Crystals that contain magnesium: calculated density and volume per atom

The following table summarizes the density and volume per atom of 15 crystals that contain magnesium, as calculated with CP2K at the rev-vdW-DF2 level. The mean atomic mass was obtained from the formula and not from the calculations.

```
crystal             mean atomic mass (u)  density (g/cm³)  volume per atom (Å³)
LuMg (CsCl type)                   99.64            6.539                25.301
MgCd5As4 (P-42m)                   88.60            5.532                26.594
MgPd3 (Cu3Au type)                 85.89            9.183                15.531
SrMgSe2 (P4/mmm)                   67.47            4.154                26.973
MgSnSeS (P4/mmm)                   63.51            4.426                23.826
LuMg3 (Cu3Au type)                 61.97            4.226                24.353
MgZnSe2 (P-4m2)                    61.91            4.061                25.316
MgSe (rock salt)                   51.64            4.023                21.314
Mg2SbN3 (Cmc2_1)                   35.40            4.133                14.223
MgZnO2 (R-3m)                      30.42            5.101                 9.902
MgTiO3 (R-3)                       24.03            3.793                10.522
CaMgC2O6 (R-3)                     18.44            2.805                10.917
MgCO3 (R-3c)                       16.86            2.905                 9.640
Li4Mg (C2/m)                       10.41            0.843                20.503
MgH2 (rutile)                       8.77            1.399                10.416
```

The volume per atom ranges from 9.640 Å³ for MgCO3 to 26.973 Å³ for SrMgSe2. In most cases, the mean atomic mass is higher where the volume per atom is larger. A deviation is observed for MgZnSe2 compared with MgPd3. Its volume per atom is larger (25.316 Å³ against 15.531 Å³), but its mean atomic mass (61.91 u) is lower than that of MgPd3 (85.89 u). An additional counterexample is provided by Li4Mg relative to MgZnO2. The larger volume per atom is found for Li4Mg (20.503 Å³, as opposed to 9.902 Å³), while the mean atomic mass of Li4Mg, at 10.41 u, is lower than that of MgZnO2 at 30.42 u. For LuMg and MgZnSe2, the volume per atom is practically identical, at 25.301 Å³ and 25.316 Å³, whereas the mean atomic mass differs markedly, at 99.64 u and 61.91 u. A mean volume per atom of 10.245 Å³ is obtained for the 4 crystals that contain oxygen, and one of 21.305 Å³ for the remaining crystals.